Properties of crystals that contain rubidium: maximum atomic spin moment and band gap on the k-point mesh

In the following table, 6 crystals that contain rubidium are compared by their maximum atomic spin moment and band gap on the k-point mesh, as calculated with r2SCAN in VASP. Before these calculations, all structures had been relaxed using PBE+U. A gap below 0.1 eV counts as zero. The chemical formula fixes the mean atomic mass, so this quantity requires no calculation.

| crystal | structure | mean atomic mass (u) | max. spin moment of an atom (μB) | gap on the k-point mesh (eV) |
|---|---|---|---|---|
| Rb3Mn2PbF9 | P4/mmm | 49.63 | 4.62 | 3.1 |
| CsRb2Co3F9 | C2 | 43.44 | 2.78 | 1.3 |
| Cs2RbCrF7 | Cmmm | 48.75 | 1.96 | 0.3 |
| Rb2V4CrO13 | C2 | 31.73 | 1.86 | 0.5 |
| RbK2VF7 | P4/mbm | 31.60 | 0.96 | 0.8 |
| Rb2LaV2O7 | P-1 | 43.64 | 0.91 | 0.2 |

Of the crystals listed, Rb3Mn2PbF9 has the largest band gap on the k-point mesh, at 3.1 eV, and Rb2LaV2O7 has the smallest, at 0.2 eV. In most cases, a crystal with a larger band gap on the k-point mesh than another also has the larger maximum atomic spin moment of the two. Compared with Cs2RbCrF7, RbK2VF7 has a larger band gap on the k-point mesh (0.8 eV versus 0.3 eV) but a smaller maximum atomic spin moment (0.96 μB versus 1.96 μB), contrary to the general pattern. The 3 crystals that contain vanadium have a mean band gap on the k-point mesh of 0.5 eV, compared with 1.6 eV for the rest.